## Table of densities of states near the Fermi level for crystals that contain silver

We calculated the densities of states near the Fermi level of 13 crystals that contain silver with PW91, using FLEUR MaX-R8.1, and collected the results in the table below. The geometries come from an earlier relaxation with PBE. The mean atomic mass is not a calculated result. It follows directly from the formula.

```
crystal     structure  mean atomic mass (u)  DOS within 0.2 eV of the Fermi level (states/eV per atom)
Al6NiAg         P-6m2                    41                                                      0.507
NiAg2Sn       Heusler                    98                                                      0.539
GaNiAgPd           Cm                    86                                                      0.503
AgMo3            Cmmm                    99                                                      0.691
Al4NiAgRu2       R-3m                    60                                                      0.519
Ag3As        P6_3/mmc                   100                                                      0.329
Ag3Au        P6_3/mmc                   130                                                      0.294
NiAgSn2         P-3m1                   101                                                      0.451
Al4AgPtRu2       R-3m                    77                                                      0.593
TmYAg2        Heusler                   118                                                      3.514
La2AlAg5         R-3m                   106                                                      0.561
CuAg5Sb2         Pmm2                   106                                                      0.259
Ag2P           P6/mmm                    82                                                      0.387
```

- For this set of crystals, knowing the density of states near the Fermi level tells us little about the mean atomic mass.
- A good pair to compare is Al6NiAg and GaNiAgPd. Their densities of states near the Fermi level are close, at 0.507 states/eV per atom and 0.503 states/eV per atom, while their mean atomic masses are well apart, at 41 u and 86 u.
- The density of states near the Fermi level is highest for TmYAg2 (3.514 states/eV per atom) and lowest for CuAg5Sb2 (0.259 states/eV per atom).